### Computed minimum optical phonon frequency, density and maximum zone-centre phonon frequency without LO shift for a set of crystals that contain silicon

The following table gives calculated values for the minimum optical phonon frequency, density and maximum zone-centre phonon frequency without LO shift of 8 crystals that contain silicon. The calculations were carried out in Quantum ESPRESSO with LDA. The column of mean atomic masses requires no calculation of this kind, since it is determined by the formula alone.

```
crystal                min. optical phonon at Γ (cm⁻¹)  mean atomic mass (u)  density (g/cm³)  max. phonon at Γ, no LO shift (cm⁻¹)
LiSi2N3 (Cmc2_1)                                   257                  17.5             3.07                                  1075
MgNi3Si (Pm-3m)                                   -165                  45.7             5.40                                   566
RuSi2 (fluorite)                                   269                  52.4             5.96                                   270
SiO2 (P3_121)                                      136                  20.0             2.73                                  1135
CrCo2Si (Heusler)                                  254                  49.5             7.84                                   329
TiSi2 (fluorite)                                   198                  34.7             3.49                                   315
CoPtSi (half-Heusler)                              238                  94.0            11.88                                   398
Hf5SiN8 (I-4)                                      -59                  73.8             9.87                                   812
```

Of the crystals in the table, CoPtSi has the highest density, 11.88 g/cm³, and SiO2 has the lowest, 2.73 g/cm³. Broadly speaking, the mean atomic mass increases with the density in this set, so that a higher density generally means a higher mean atomic mass. The trend does not hold for LiSi2N3 and SiO2. Although the density of LiSi2N3 is higher (3.07 g/cm³ compared with 2.73 g/cm³), its mean atomic mass of 17.5 u is lower than the 20.0 u of SiO2. Density is mean atomic mass over volume per atom, and both quantities matter. The atoms of SiO2 are heavier than those of LiSi2N3, but they also occupy more space, 12.20 Å³ against 9.49 Å³. This larger volume per atom is what makes SiO2 the less dense of the two. Beginners should take care when reading the phonon frequencies in this table. A negative entry does not describe an ordinary vibration but stands for an imaginary frequency, which means that the structure is not stable in the form given.